### On the ionisation energy and band gap of films that contain germanium

Calculations with PBE+D3 in VASP yield the ionisation energy and band gap for 9 films that contain germanium. These values make up the table. The crystal structures had been relaxed beforehand with a different method, PBE.

| crystal | crystal structure | film | ionisation energy (eV) | band gap (eV) |
|---|---|---|---|---|
| SiGeSn2(001) | C2/m | 15.0 Å, H-capped | 4.420 | 0.23 |
| Si4GeC3(010) | Cm | 8.1 Å | 4.768 | 0.54 |
| CaGaGeH(11-20) | P3m1 | 10.4 Å | 4.160 | 0.53 |
| Si2GeC(11-20) | R3m | 3.6 Å | 5.010 | 0.88 |
| MgGeN2(11-20) | P3m1 | 4.9 Å | 5.224 | 0.81 |
| GeSnO4(001) | P2_1/c | 5.1 Å | 7.376 | 1.13 |
| SiGeN2O(010) | Cm | 4.5 Å | 6.289 | 0.68 |
| Si2GeN4(010) | P2_1/m | 4.5 Å | 5.939 | 0.57 |
| SiGeO4(010) | P2_1/c | 8.7 Å | 8.393 | 2.80 |

Among these crystals, SiGeO4(010) reaches the highest ionisation energy. The crystal with the lowest ionisation energy is CaGaGeH(11-20). As a rule, a larger band gap goes with a higher ionisation energy, though the rule need not hold for every pair. Compare Si2GeC(11-20) with SiGeN2O(010). The band gap is 0.88 eV for Si2GeC(11-20) and 0.68 eV for SiGeN2O(010). The ionisation energy, however, is 5.010 eV for Si2GeC(11-20) and 6.289 eV for SiGeN2O(010), so it is lower for Si2GeC(11-20).